Calculations with HSE06@PBE in GPAW 26.7.0 gave the minimum direct gaps of 13 crystals that contain hydrogen shown in the table. Crystal structures were relaxed with r2SCAN before these calculations. Mean atomic masses are obtained from the formulas and are independent of the calculations.

```
crystal             minimum direct gap (eV)  mean atomic mass (u)
SrAlSnH (P3m1)                         1.67                    59
Na2AsPH8O10 (Pm)                       6.40                    15
AgHF2 (R-3m)                           3.58                    37
LaYH6O6 (P-6)                          5.50                    24
SnH5CI3N2 (Amm2)                       1.27                    45
Cs3NaH4 (Pmmm)                         2.56                    53
PbP2H5CI3 (Amm2)                       1.91                    56
Cs2GeH6 (Fm-3m)                        2.92                    38
NaHSeO4 (P2_1/c)                       5.80                    24
Na2H3CO4F (P2_1/m)                     7.21                    13
SrH2 (Pnma)                            4.96                    30
Li2HN (R3m)                            3.97                     7
Na3SiH7 (P4/mbm)                       3.33                     9
```

The largest value of minimum direct gap belongs to Na2H3CO4F (7.21 eV), the smallest to SnH5CI3N2 (1.27 eV). Crystals with a higher mean atomic mass tend to have a smaller minimum direct gap. One exception: mean atomic mass is 24 u for LaYH6O6 and 9 u for Na3SiH7, while minimum direct gap is 5.50 eV for LaYH6O6 and 3.33 eV for Na3SiH7, so the minimum direct gap of LaYH6O6 is larger despite its higher mean atomic mass.